# Volume per atom and density of crystals that contain tin

This table covers 10 crystals that contain tin. For each crystal it gives the volume per atom and density. The values come from calculations with PBE in VASP 6.6.1.

```
crystal     structure  volume per atom (Å³)  density (g/cm³)
GeSnTe3          P4mm                 35.33              5.4
Sn2As2Se         Cmmm                 32.15              4.8
Si2Sn5           P4mm                 32.11              4.8
GeSn3P          Pm-3m                 31.06              4.9
MoSn      zinc blende                 29.30              6.1
Sn4SeS3            P1                 26.97              5.0
SiSn4            I4/m                 26.24              6.4
Ga2SnO           P3m1                 20.57              5.5
Sn2Bi3O3         Pmmm                 20.14              9.4
Sn2TeO3          Amm2                 17.44              6.6
```

No crystal in the table has a volume per atom above that of GeSnTe3, which is 35.33 Å³. No crystal has one below that of Sn2TeO3, which is 17.44 Å³. Compare the density with the volume per atom. Where the density is higher, the volume per atom tends to be smaller. Not every pair follows the trend. For GeSnTe3, the density is 5.4 g/cm³ and the volume per atom is 35.33 Å³. For Si2Sn5, they are 4.8 g/cm³ and 32.11 Å³. So GeSnTe3 has the higher density but the larger volume per atom. GeSnTe3 has the larger volume per atom. Still, it is the denser of the two. Its atoms are heavier on average, 115 u against 93 u for Si2Sn5. Density is mean atomic mass over volume per atom, so this explains the result.